## Calculated density of states near the Fermi level, formation energy and density for crystals that contain gold

The table below covers 11 crystals that contain gold. The density of states near the Fermi level, formation energy and density in it were calculated with PBEsol, using VASP. So a word of caution: whether every crystal here can be made is not something these calculations show, and a few are known only on paper.

```
crystal,structure,DOS within 0.2 eV of the Fermi level (states/eV per atom),formation energy (eV/atom),density (g/cm³)
Ag2AuSn2,Aea2,0.30,0.04,10.13
InAu2Sb3,Imm2,0.46,0.00,8.85
In2Au3Bi,C2/m,0.38,-0.03,13.12
NiAuSn,I4/mmm,0.66,-0.16,12.22
Zn2AuPtGe2,R3m,0.35,-0.24,10.32
Ga2InAu2,P6_3/mmc,0.34,-0.26,10.81
NaAuS2,I4_1/amd,0.27,-0.40,6.16
ThAu,Cmcm,1.07,-0.62,14.17
La2GaAu4Sb,R-3m,0.40,-0.67,11.79
SrLi3AuSb2,R3m,0.08,-0.73,5.98
Cs2AuBr4,I4/mmm,0.34,-1.24,5.10
```

If you sort by density, you'll see that the density of states near the Fermi level mostly goes up along with it, so a higher density tends to come with a higher density of states near the Fermi level. If you compare Ga2InAu2 with InAu2Sb3, it goes against the trend. Ga2InAu2 has the higher density (10.81 g/cm³ against 8.85 g/cm³), and still its density of states near the Fermi level (0.34 states/eV per atom) is lower than that of InAu2Sb3 (0.46 states/eV per atom).